### Shortest interatomic distance and volume per atom of crystals that contain boron

For 9 crystals that contain boron, the shortest interatomic distance and volume per atom were calculated with PBEsol, using the unnamed code, and the results are collected in the following table.

```
crystal	structure	shortest distance (Å)	volume per atom (Å³)
BP	rock salt	2.144	9.9
FeB	Cmcm	1.818	7.7
SrB3C3	Pm-3n	1.712	8.1
AlBO3	R-3c	1.382	7.9
Mn2B	I4/mcm	2.031	8.5
TiB2	P6/mmm	1.742	8.4
Mo5SiB2	I4/mcm	2.061	12.4
AlB2	P6/mmm	1.731	8.5
Fe3B	Pnma	2.031	9.2
```

Of the crystals listed, Mo5SiB2 has the largest volume per atom, at 12.4 Å³, and FeB the smallest volume per atom, at 7.7 Å³. Crystals with a larger volume per atom tend, on the whole, to have a larger shortest interatomic distance as well. One departure concerns SrB3C3 and FeB. With a volume per atom of 8.1 Å³, SrB3C3 exceeds FeB (7.7 Å³), while its shortest interatomic distance, at 1.712 Å, is smaller than that of FeB, at 1.818 Å.